**Crystals that contain molybdenum compared by densities of states near the Fermi level**

Below are densities of states near the Fermi level of 8 crystals that contain molybdenum. None of the values is measured. They were computed in CP2K with PBE. The structures were relaxed beforehand with PBEsol. Unlike the other columns, the mean atomic mass is taken from the formula.

```
crystal   structure  mean atomic mass (u)  DOS within 0.2 eV of the Fermi level (states/eV per atom)
Rh9Mo         P-6m2                102.21                                                        1.4
TiMo           R-3m                 71.91                                                        1.2
CoCuMo2      P4/mmm                 78.59                                                        1.0
ZrMo2Si2     I4/mmm                 67.86                                                        0.9
TiAl5WMo     P4/mmm                 57.82                                                        0.7
Mo3Sn      P6_3/mmc                101.64                                                        0.6
ReMoS6         P4/m                 59.32                                                        0.4
MoB2           R-3m                 39.19                                                        0.3
```

The trend is positive. A higher mean atomic mass usually comes with a higher density of states near the Fermi level. Compare Mo3Sn with TiMo. The mean atomic mass of Mo3Sn is higher, at 101.64 u against 71.91 u. The density of states near the Fermi level of Mo3Sn is lower, at 0.6 states/eV per atom against 1.2 states/eV per atom. This breaks the trend. Compare Rh9Mo and Mo3Sn. Their mean atomic masses are 102.21 u and 101.64 u, nearly equal. Their densities of states near the Fermi level are 1.4 states/eV per atom and 0.6 states/eV per atom, clearly apart.